### Shear modulus and maximum zone-centre phonon frequency without LO shift of crystals of three elements from calculation

For 7 crystals of three elements, the shear modulus and maximum zone-centre phonon frequency without LO shift given below were calculated with PET-MAD-S 1.6 using UPET 0.3.1.

```
crystal   structure  shear modulus (GPa)  max. phonon at Γ, no LO shift (cm⁻¹)
Ca2Sn5Pb       Pmmm                 14.9                                   176
TiWSn4         Fdd2                 48.0                                   264
ZnPtSe2        C2/m                 19.5                                   285
NaScAl4          Pm                 23.9                                   331
Zr4Hf3N7       Immm                131.1                                   504
YGaN2         P-4m2                 42.8                                   614
ZrTa3C4        Pmmm                148.0                                   640
```

Of all entries, ZrTa3C4 has the highest shear modulus (148.0 GPa) and Ca2Sn5Pb has the lowest (14.9 GPa). Comparing any two crystals, the one with the higher shear modulus usually has the higher maximum zone-centre phonon frequency without LO shift too. For TiWSn4 and NaScAl4, the shear modulus is 48.0 GPa and 23.9 GPa, and the maximum zone-centre phonon frequency without LO shift is 264 cm⁻¹ and 331 cm⁻¹. Here the crystal with the higher shear modulus has the lower maximum zone-centre phonon frequency without LO shift, against the tendency.